Density of states near the Fermi level and work function across films with (100) faces

Below are calculated values of the density of states near the Fermi level and work function for 9 films with (100) faces. The method throughout was PBEsol, run in SIESTA 5.4.2.

```
crystal	crystal structure	film	DOS within 0.2 eV of the Fermi level (states/eV per atom)	work function (eV)
La2InNi2(100)	P4/mbm	11.3 Å	0.77	2.2
Na2AlTlSi2(100)	–	8 Å, Tl at the surface	0.39	3.5
TiSi2(100)	Fddd	4.8 Å	0.61	3.7
CaIn(100)	I4/mmm	10.9 Å	0.63	3.6
RbMnSb(100)	P4/nmm	6.9 Å	0.59	1.8
YCuAsP(100)	P4/nmm	5.7 Å	0.60	4.2
PdPtSi2(100)	Pmn2_1	7.1 Å	0.38	4.8
Nb2CN(100)	Imm2	4.5 Å	0.80	3.6
Ni4WMo(100)	C2/m	7.6 Å	1.13	4.9
```

For density of states near the Fermi level, the extremes are Ni4WMo(100) at 1.13 states/eV per atom and PdPtSi2(100) at 0.38 states/eV per atom, the former being the highest and the latter the lowest in the set. No obvious pattern links the density of states near the Fermi level of these crystals to their work function. Nearly matching density of states near the Fermi level values, 0.59 states/eV per atom for RbMnSb(100) and 0.60 states/eV per atom for YCuAsP(100), sit alongside a clear difference in work function, 1.8 eV against 4.2 eV. Of the crystals listed, 3 contain silicon. Their mean density of states near the Fermi level is 0.46 states/eV per atom, whilst the others come to 0.75 states/eV per atom.